Computed mean nearest-neighbour distance and in-plane Young's modulus for single layers

For 8 single layers, the mean nearest-neighbour distance and in-plane Young's modulus given below were calculated with PET-OMat-S+D3(BJ) in UPET 0.3.1.

```
crystal  mean nearest-neighbour distance (Å)  in-plane Young's modulus (N/m)
SnI2                                   3.192                            14.9
InSbTe3                                2.966                            48.7
ScSbTe3                                2.927                            54.6
Y2Te3                                  3.010                            54.9
CdPO3                                  1.727                            63.4
GaSe                                   2.464                            67.3
HfSeS                                  2.585                            70.5
Y2S3                                   2.670                            74.5
```

The lowest in-plane Young's modulus, 14.9 N/m, belongs to SnI2, and the highest, 74.5 N/m, to Y2S3. Ordered by mean nearest-neighbour distance, the crystals fall roughly into the reverse order of in-plane Young's modulus. One departure from this trend concerns Y2S3 and CdPO3. Although the mean nearest-neighbour distance of Y2S3 is larger (2.670 Å versus 1.727 Å), its in-plane Young's modulus is higher (74.5 N/m versus 63.4 N/m).